# Densities of states near the Fermi level for crystals of four elements

We calculated densities of states near the Fermi level for 10 crystals of four elements. The method was LDA (VWN). The program was FLEUR MaX-R8.1. The results are listed below. The structures used here come from an earlier relaxation with r2SCAN. Unlike the other columns, the mean atomic mass needs no calculation. It is fixed by the formula.

| crystal | DOS within 0.2 eV of the Fermi level (states/eV per atom) | mean atomic mass (u) |
|---|---|---|
| Hf2TiWC4 (C2/m) | 0.313 | 79.59 |
| ZrHf2NbN4 (P4/mmm) | 0.350 | 74.64 |
| Ta2Nb2CN3 (P4/mmm) | 0.477 | 75.22 |
| AlRuBi2O6 (R-3) | 0.490 | 64.20 |
| HfNb2CrC4 (R3m) | 0.491 | 58.04 |
| SrPt2BiP (I4mm) | 0.527 | 143.55 |
| ZrHfTa2Si2 (Fmm2) | 0.556 | 114.63 |
| ZrTi2TaSi4 (Pmmm) | 0.565 | 60.03 |
| Ti3NbSi2Ge2 (Pmmm) | 0.628 | 54.74 |
| ZrTa2MoSi2 (Fmm2) | 0.642 | 100.87 |

The mean atomic mass does not follow the density of states near the Fermi level in any clear way here. The density of states near the Fermi level ranges from 0.313 states/eV per atom for Hf2TiWC4 to 0.642 states/eV per atom for ZrTa2MoSi2.